**Notes on crystals of space group Cm: Poisson's ratio, shear modulus and formation energy**

We consider 9 crystals of space group Cm. Their Poisson's ratio, shear modulus and formation energy were computed in UPET 0.3.1 at the PET-MAD-S 1.6 level and are listed below.

| crystal | Poisson's ratio | shear modulus (GPa) | formation energy (eV/atom) |
|---|---|---|---|
| ZrHfTi2N4 | 0.24 | 140.64 | -1.94 |
| Ta5NbN3 | 0.30 | 110.34 | -1.06 |
| Mg2Hg2TeSe3 | 0.35 | 14.80 | -0.79 |
| Mg2ZnCd2Hg3Te8 | 0.34 | 13.58 | -0.57 |
| YGaIn4N6 | 0.33 | 53.22 | -0.45 |
| Al2GaSb2P | 0.26 | 34.31 | -0.35 |
| AlInSbN | 0.30 | 24.70 | -0.26 |
| Hg10TeSe8S | 0.37 | 12.74 | -0.25 |
| In5Ag4Sn3 | 0.37 | 15.68 | 0.01 |

Among these crystals, the shear modulus of ZrHfTi2N4 is highest, namely 140.64 GPa. That of Hg10TeSe8S is lowest, namely 12.74 GPa. The shear modulus and the Poisson's ratio tend to move in opposite directions. Where the shear modulus is higher, the Poisson's ratio is mostly lower. Not every pair follows this. In5Ag4Sn3 has a shear modulus of 15.68 GPa, and Mg2ZnCd2Hg3Te8 one of 13.58 GPa. The Poisson's ratio of In5Ag4Sn3 is higher, however, at 0.37 compared with 0.34.